Table of surface energy relative to the bulk and H2 and band gap for films with (11-20) faces that contain tin

For 8 films with (11-20) faces that contain tin, the surface energy relative to the bulk and H2 and band gap were calculated with PBEsol, using SIESTA, and are collected in the following table.

```
crystal          crystal structure             film  surface energy against bulk and H2 (J/m²)  band gap (eV)
Ge2Sn(11-20)                 P-3m1  6.3 Å, H-capped                                       0.27           1.07
Ge3Sn(11-20)                   R3m  8.3 Å, H-capped                                       0.23           0.86
SiSn(11-20)               wurtzite  8.5 Å, H-capped                                       0.23           1.53
Si2Ge3Sn(11-20)               P3m1  6.1 Å, H-capped                                       0.17           1.51
SiGe2Sn(11-20)                 R3m  8.2 Å, H-capped                                       0.15           1.10
SiGeSn2(11-20)                P3m1  4.3 Å, H-capped                                       0.12           2.30
Si3Ge2Sn(11-20)               P3m1  4.0 Å, H-capped                                       0.11           2.01
SnC(11-20)                wurtzite  5.3 Å, H-capped                                      -0.31           3.00
```

The surface energy relative to the bulk and H2 and the band gap broadly run in opposite directions: the crystals with a higher surface energy relative to the bulk and H2 mostly have a smaller band gap. This does not hold for SiSn(11-20) and SiGe2Sn(11-20). The surface energy relative to the bulk and H2 of SiSn(11-20) is higher (0.23 J/m² against 0.15 J/m²), but its band gap is larger, at 1.53 eV against 1.10 eV. Of all crystals listed, Ge2Sn(11-20) has the highest surface energy relative to the bulk and H2, at 0.27 J/m², and SnC(11-20) the lowest, at -0.31 J/m².